# Crystals that contain gallium: band gaps

The values below are calculated, not measured. They give the band gaps of 10 crystals that contain gallium, from HSE03 runs in VASP. Before these calculations, all structures had been relaxed with r2SCAN. The mean atomic mass is not a calculated result. It follows from the formula.

| crystal | structure | band gap (eV) | mean atomic mass (u) |
|---|---|---|---|
| GaIn2Sb3 | Imm2 | 0.24 | 110.77 |
| ScGaO3 | Pnma | 5.87 | 32.54 |
| NaGaSe2 | R-3m | 1.14 | 62.66 |
| AlGaO3 | Pnma | 4.32 | 28.94 |
| InGaZnO4 | Imma | 3.13 | 44.85 |
| Sc3AlGaN5 | I4mm | 1.17 | 30.16 |
| GaCuTe2 | I-42d | 1.06 | 97.12 |
| Ga2InAs3 | P3m1 | 0.49 | 79.84 |
| Sc2GaInN4 | Pmm2 | 2.50 | 41.31 |
| Al4GaAsP4 | R3m | 1.92 | 37.65 |

The band gap ranges from 0.24 eV for GaIn2Sb3 to 5.87 eV for ScGaO3. Crystals with a larger band gap mostly have a lower mean atomic mass. There are exceptions.

Sc3AlGaN5 and InGaZnO4 are a counterexample. With 3.13 eV against 1.17 eV, InGaZnO4 has the larger band gap. But its mean atomic mass is higher: 44.85 u, against 30.16 u for Sc3AlGaN5. The band gap averages 4.44 eV over the 3 crystals that contain oxygen. Over the other crystals it averages 1.22 eV. The calculations say nothing about whether each crystal can be made. Some of them exist only on paper.